Elastic constant C33, minimum optical phonon frequency and elastic constant C13 of crystals of space group I-4m2

The table below lists the elastic constant C33, minimum optical phonon frequency and elastic constant C13 of 12 crystals of space group I-4m2, calculated with PBEsol in the unnamed code.

| crystal | C33 (GPa) | min. optical phonon at Γ (cm⁻¹) | C13 (GPa) |
|---|---|---|---|
| In2CuBiSe2 | 58.1 | 18 | 43 |
| In2CuSbSe2 | 64.7 | 33 | 45 |
| TiWO4 | 251.4 | 162 | 46 |
| In2CuAsSe2 | 77.1 | 42 | 50 |
| MgHg4S5 | 68.0 | 24 | 53 |
| In2CuPSe2 | 83.6 | 49 | 53 |
| AlCuAg2 | 170.6 | 106 | 107 |
| ZrHf2TiN4 | 600.5 | 127 | 114 |
| InNiAu2 | 184.7 | 91 | 140 |
| LuTaSi2O8 | 491.3 | 122 | 142 |
| TiAgRu2 | 320.8 | 59 | 180 |
| CoNiCuMo | 352.6 | 186 | 195 |

CoNiCuMo has the highest minimum optical phonon frequency in the table, at 186 cm⁻¹, and In2CuBiSe2 the lowest, at 18 cm⁻¹. A higher minimum optical phonon frequency tends to come with a higher elastic constant C33 in this table.

TiWO4 does not fit this tendency. Its minimum optical phonon frequency is higher than that of LuTaSi2O8 (162 cm⁻¹ against 122 cm⁻¹), yet its elastic constant C33 is lower (251.4 GPa against 491.3 GPa). Splitting the table helps here: 4 crystals contain selenium, with a mean minimum optical phonon frequency of 36 cm⁻¹, against 110 cm⁻¹ for the others. In the series In2CuPSe2 49 cm⁻¹, In2CuAsSe2 42 cm⁻¹, In2CuSbSe2 33 cm⁻¹, In2CuBiSe2 18 cm⁻¹, only one element changes, moving down its group, and the minimum optical phonon frequency goes down at every step. These results do not settle whether each crystal can be made in practice, and some of the crystals are purely hypothetical.